The following table summarises the effective electron mass and effective hole mass obtained so far for 13 crystals of space group C222. Every value comes from a calculation with r2SCAN, run in VASP.

```
crystal      electron mass (mₑ)  hole mass (mₑ)
AlGa2In2Sb5                0.03           0.066
Al3SbAs2                   0.21           0.261
Al6AsP5                    0.32           0.347
Al2GaN3                    0.30           0.639
Mg3Te2Se                   0.19           0.544
In6SbAsP4                  0.04           0.103
Ga4B2SbAsP4                0.31           0.221
In3As2P                    0.03           0.072
Ge3Sn9O16                  0.51           1.293
Zn6Te4SeS                  0.13           0.252
ZnBe2F6                    0.77           3.817
Mg2ZnCd3Te6                0.14           0.315
Ga6SbAsP4                  0.13           0.180
```

The table suggests that a larger effective electron mass goes, more often than not, with a larger effective hole mass. Against this trend, Ga4B2SbAsP4 combines a larger effective electron mass than Mg3Te2Se (0.31 mₑ versus 0.19 mₑ) with an effective hole mass that is smaller (0.221 mₑ versus 0.544 mₑ). The mean effective electron mass of the 3 crystals that contain indium is 0.03 mₑ. The crystals that remain have a mean effective electron mass of 0.30 mₑ.